The table below lists densities of states near the Fermi level for 10 crystals that contain silicon, calculated with PBEsol in VASP 6.6.1. Before these calculations, all crystal structures were relaxed with LDA. The mean atomic mass is not a calculated result. It follows directly from the formula.

| crystal | structure | DOS within 0.2 eV of the Fermi level (states/eV per atom) | mean atomic mass (u) |
|---|---|---|---|
| WSiGe | Cm | 0.13 | 94.9 |
| ZrWSiN | R3m | 0.61 | 79.3 |
| WMoSi4 | C2/m | 0.08 | 65.4 |
| WMoSi4 | Cmmm | 0.08 | 65.4 |
| CoPdSi | P-62m | 0.85 | 64.5 |
| Si2Ge2SnC | Imm2 | 0.03 | 55.4 |
| Si2Ge3C | Imm2 | 0.07 | 47.7 |
| MoSiC2 | P3m1 | 0.40 | 37.0 |
| VSi2 | Fddd | 0.48 | 35.7 |
| AlSiGeO6 | P2 | 0.76 | 24.9 |

Density of states near the Fermi level ranges from 0.03 states/eV per atom for Si2Ge2SnC to 0.85 states/eV per atom for CoPdSi. Knowing the density of states near the Fermi level of a crystal here tells you little about its mean atomic mass.